I ran B3LYP calculations in the unnamed plane-wave code on 8 crystals of four elements to get their minimum direct gaps. The table gives the results. I used structures relaxed with PBEsol as input for these calculations. I did not calculate the mean atomic mass. It comes from the chemical formula alone.

| crystal | structure | minimum direct gap (eV) | mean atomic mass (u) |
|---|---|---|---|
| Sc2AlGaN4 | Cm | 3.106 | 30 |
| SrZrAl2O6 | R32 | 5.472 | 33 |
| Sc2AlInN4 | Cm | 3.098 | 36 |
| Sr2TiGeO6 | Fm-3m | 4.734 | 39 |
| Sr2ZrGeO6 | Fm-3m | 6.362 | 44 |
| Hf2SiGeO8 | Cmm2 | 4.869 | 49 |
| Sr2HfGeO6 | Fm-3m | 6.835 | 52 |
| La2ScInO6 | P2_1/c | 6.458 | 53 |

Of all entries, Sr2HfGeO6 comes out with the largest minimum direct gap (6.835 eV), while Sc2AlInN4 has the smallest (3.098 eV). Where the mean atomic mass is higher, the minimum direct gap tends to be larger too, with some exceptions. Sr2TiGeO6 does not fit this: its mean atomic mass is higher than that of SrZrAl2O6 (39 u against 33 u), yet its minimum direct gap is smaller (4.734 eV against 5.472 eV). The minimum direct gap grows steadily along Sr2TiGeO6 4.734 eV, Sr2ZrGeO6 6.362 eV, Sr2HfGeO6 6.835 eV. The 3 crystals that contain aluminium have a mean minimum direct gap of 3.892 eV, the others one of 5.852 eV.